I calculated the c-axis product of resistivity and mean free path and lattice parameter a of 7 crystals of space group P6/mmm that contain boron with PBE, using Quantum ESPRESSO, and the values are collected below.

| crystal | c-axis product of resistivity and mean free path (×10⁻¹⁶ Ω m²) | a (Å) |
|---|---|---|
| CrB2 | 5.21 | 2.96 |
| HfB2 | 23.32 | 3.14 |
| MgB2 | 10.84 | 3.08 |
| YB2 | 14.44 | 3.30 |
| AlB2 | 6.77 | 3.01 |
| VB2 | 6.33 | 2.99 |
| NbB2 | 5.88 | 3.11 |

The largest c-axis product of resistivity and mean free path I found is that of HfB2 (23.32 ×10⁻¹⁶ Ω m²). The smallest c-axis product of resistivity and mean free path is that of CrB2 (5.21 ×10⁻¹⁶ Ω m²). Broadly, the lattice parameter a rises with the c-axis product of resistivity and mean free path across the table, though not in every case. Compared with NbB2, AlB2 has a larger c-axis product of resistivity and mean free path (6.77 ×10⁻¹⁶ Ω m² against 5.88 ×10⁻¹⁶ Ω m²) and still a lattice parameter a that is smaller (3.01 Å against 3.11 Å).